Calculated maximum zone-centre phonon frequency without LO shift and bulk modulus for crystals that contain sulfur

We calculated maximum zone-centre phonon frequency without LO shift and bulk modulus for 11 crystals that contain sulfur with SevenNet-l3i5+D3(BJ) in SevenNet, and the results are collected in the table below.

```
crystal,structure,"max. phonon at Γ, no LO shift (cm⁻¹)",bulk modulus (GPa)
In8Te3Se3S2,Pm,257.6,24.9
In4TeSeS2,Cm,268.4,27.3
In2SeS,P-6m2,274.2,34.0
Ga8Te3Se3S2,Pm,282.1,24.5
Ga4Se3S,Pm,298.5,34.0
PtSn2Se2S4,C2/m,306.0,37.8
Ga3SeS2,C2/m,321.0,38.5
Ge2SeS3,P3m1,342.1,38.3
GaInS3,R3c,342.4,69.8
Hf4SeS7,P3m1,353.2,41.7
Sc2AlGaS6,Cm,404.7,67.3
```

Sorting by bulk modulus mostly sorts by maximum zone-centre phonon frequency without LO shift as well: crystals with a higher bulk modulus generally show a higher maximum zone-centre phonon frequency without LO shift. In4TeSeS2 goes against this: its bulk modulus is higher than that of Ga8Te3Se3S2 (27.3 GPa against 24.5 GPa), yet its maximum zone-centre phonon frequency without LO shift is lower (268.4 cm⁻¹ against 282.1 cm⁻¹). For bulk modulus, the mean is 25.6 GPa across the 3 crystals that contain tellurium and 45.2 GPa across the others.